I used GPAW with PBEsol to calculate the minimum direct gaps for 7 crystals of space group C222_1. The table gives the values I obtained. I added the mean atomic mass for comparison. It is taken from the formula and is not an output of the calculations.

```
crystal,mean atomic mass (u),minimum direct gap (eV)
Na2ZnSiO4,25.4,3.33
LaP3O9,28.9,5.07
GeO2,34.9,3.26
K4ZnP2,40.5,1.19
LaSb3O9,49.9,1.66
K4ZnAs2,53.1,0.89
AlGa2Sb3,88.6,0.50
```

There is a rough trend in the table. The crystals with a higher mean atomic mass usually have a smaller minimum direct gap. For LaP3O9 and Na2ZnSiO4, the relation is reversed. The mean atomic mass of LaP3O9 is higher (28.9 u against 25.4 u), but its minimum direct gap is larger (5.07 eV against 3.33 eV). The mean minimum direct gap is 3.33 eV among the 4 crystals that contain oxygen and 0.86 eV among those that do not.